Sheets that contain chromium: mean nearest-neighbour distance and net spin moment per atom

Listed here are 9 sheets that contain chromium together with their mean nearest-neighbour distance and net spin moment per atom, each value having been calculated at the LDA level in GPAW.

```
crystal                       form  mean nearest-neighbour distance (Å)  net moment per atom (μB)
CrSnTe3               single layer                               2.7013                      0.60
Cr2GeSnTe6            single layer                               2.6296                      0.60
CrTe2                 single layer                               2.6243                      0.76
CrGeTe3               single layer                               2.5598                      0.60
Cr2SiGeTe6                2 layers                               2.5283                      0.60
CrPI        turned 180°, P over Cr                               2.4473                      0.64
CrSBr                 single layer                               2.3758                      1.00
CrCoS2Br2             single layer                               2.2997                      0.48
CrCl3                 single layer                               2.2963                      0.75
```

The extremes of the net spin moment per atom in this set are CrSBr, at 1.00 μB, and CrCoS2Br2, at 0.48 μB, the former being the largest and the latter the smallest. Knowing the net spin moment per atom of a crystal in the table gives little indication of its mean nearest-neighbour distance.